The table below lists the degree of spin polarisation near the Fermi level, maximum atomic spin moment and Fermi velocity of 9 crystals that contain iron, which we calculate with PBE in GPAW.

```
crystal   structure  degree of spin polarisation (%)  max. spin moment of an atom (μB)  mean Fermi velocity (×10⁵ m/s)
FeSe       wurtzite                             72.0                             3.063                            1.31
FeCoPt         Imm2                             69.4                             2.800                            2.71
FeCo2Pd        P4mm                             61.6                             2.792                            3.39
LiMnFeNi       Pmmm                             58.3                             3.340                            3.00
ZnCdFeNi       Pmm2                             47.5                             2.624                            3.51
TiFeCoCu       P4mm                             44.9                             1.978                            2.10
FeB            Cmcm                             43.6                             1.454                            2.87
FeGe2        P4/mmm                             39.5                             0.190                            2.49
LuFeC2         Amm2                             30.9                             1.105                            2.29
```

Across the table, Fermi velocity and maximum atomic spin moment vary without a clear pattern between them.